Below you will find 9 films that contain boron, together with their mean nearest-neighbour distance and surface energy. These numbers were calculated using SevenNet 0.13.0 and SevenNet-0.

```
crystal           crystal structure    film  mean nearest-neighbour distance (Å)  surface energy (J/m²)
Al2InBSb4(11-20)                R3m  10.5 Å                                 2.54                    0.2
AlB2SbP2(11-20)                P3m1   3.6 Å                                 2.01                    0.5
AlBAs2(110)                    C2/m  10.5 Å                                 2.09                    0.7
AlBN2(11-20)                    R3m   8.5 Å                                 1.59                    1.0
FeNiB2(100)                   I-4m2   7.4 Å                                 1.91                    2.0
AlB2(11-20)                  P6/mmm   7.5 Å                                 1.92                    1.5
W2B(101)                     I4/mcm   9.0 Å                                 2.19                    3.4
Co2B(101)                    I4/mcm   6.5 Å                                 2.03                    2.3
LaNi2B2C(100)                I4/mmm   3.8 Å                                 1.80                    1.2
```

Sorting the table by mean nearest-neighbour distance does not put the surface energy into any recognisable order.